For 8 crystals that contain lutetium, the formation energy, volume per atom and maximum atomic spin moment were calculated with PBE using VASP 6.6.1, and the results are gathered in the following table. It should be kept in mind that the mean atomic mass is determined by the formula and is not an outcome of the calculations.

```
crystal               mean atomic mass (u)  formation energy (eV/atom)  volume per atom (Å³)  max. spin moment of an atom (μB)
Lu2Fe3Co4B3 (P6/mmm)                  65.5                      -0.409                  11.6                              1.92
Lu2NiB2 (P4/mbm)                      86.1                      -0.347                  14.1                              0.00
LuCr4Ge2 (P4_2/mnm)                   75.5                      -0.090                  15.0                              0.00
LuAl3Ni2 (P6/mmm)                     62.2                      -0.654                  15.5                              0.00
LuFe2Co2Pb2 (Pnnm)                   117.0                       0.189                  18.2                              2.50
LuMn6Pb6 (P6/mmm)                    134.4                       0.253                  20.7                              3.27
LuY2Ni2 (Pnnm)                        94.0                      -0.378                  22.0                              0.00
Lu3V3Sb4 (I-43d)                     116.5                      -0.172                  25.1                              2.48
```

Averaging the maximum atomic spin moment separately gives 0.00 μB for the 3 crystals that contain nickel and 2.03 μB for the rest of the table. As a rough tendency, rather than a strict rule, the mean atomic mass is higher for those crystals whose maximum atomic spin moment is larger. An exception can be seen in Lu2Fe3Co4B3 compared with LuY2Ni2, since Lu2Fe3Co4B3 has a larger maximum atomic spin moment (1.92 μB as opposed to 0.00 μB) but a lower mean atomic mass (65.5 u as opposed to 94.0 u). The densities obtained here are likely to be slightly too low, since PBE usually gives volumes slightly larger than measured.